Point defects in crystals that contain nickel and their calculated maximum atomic spin moment and gap between filled and empty levels

For 7 point defects in crystals that contain nickel, the maximum atomic spin moment and gap between filled and empty levels given below were obtained from HSE06 calculations performed in VASP 6.6.1. Geometries were taken from a prior relaxation with r2SCAN.

<table>
<tr><th>crystal</th><th>crystal structure</th><th>defect</th><th>max. spin moment of an atom (μB)</th><th>gap between filled and empty levels (eV)</th></tr>
<tr><td>KNiPS4</td><td>P4_2/mnm</td><td>Ni vacancy (site 2 of 2), cell of 27 atoms</td><td>0.891</td><td>0.50</td></tr>
<tr><td>KNiF3</td><td>cubic perovskite</td><td>Tl-doped, cell of 30 atoms</td><td>1.764</td><td>5.03</td></tr>
<tr><td>Ni2SiO4</td><td>spinel</td><td>Se-doped, cell of 28 atoms</td><td>1.738</td><td>2.48</td></tr>
<tr><td>NiBr2</td><td>–</td><td>Te-doped, sheet, cell of 36 atoms</td><td>1.596</td><td>0.83</td></tr>
<tr><td>MnNiHO3</td><td>Cmc2_1</td><td>Mn vacancy, cell of 23 atoms</td><td>2.966</td><td>1.71</td></tr>
<tr><td>CaNi4O8</td><td>R-3m</td><td>S-doped, cell of 26 atoms</td><td>1.702</td><td>1.39</td></tr>
<tr><td>GeNi2O4</td><td>spinel</td><td>Cl-doped, cell of 56 atoms</td><td>1.715</td><td>1.03</td></tr>
</table>

The gap between filled and empty levels ranges from 0.50 eV for the Ni vacancy in KNiPS4 to 5.03 eV for Tl-doped KNiF3. Across the table, gap between filled and empty levels and maximum atomic spin moment tend to increase together: crystals with a larger gap between filled and empty levels mostly have a larger maximum atomic spin moment. The tendency does not hold for Tl-doped KNiF3 relative to the Mn vacancy in MnNiHO3: with 5.03 eV against 1.71 eV, Tl-doped KNiF3 has the larger gap between filled and empty levels, but its maximum atomic spin moment of 1.764 μB is smaller than that of the Mn vacancy in MnNiHO3, 2.966 μB.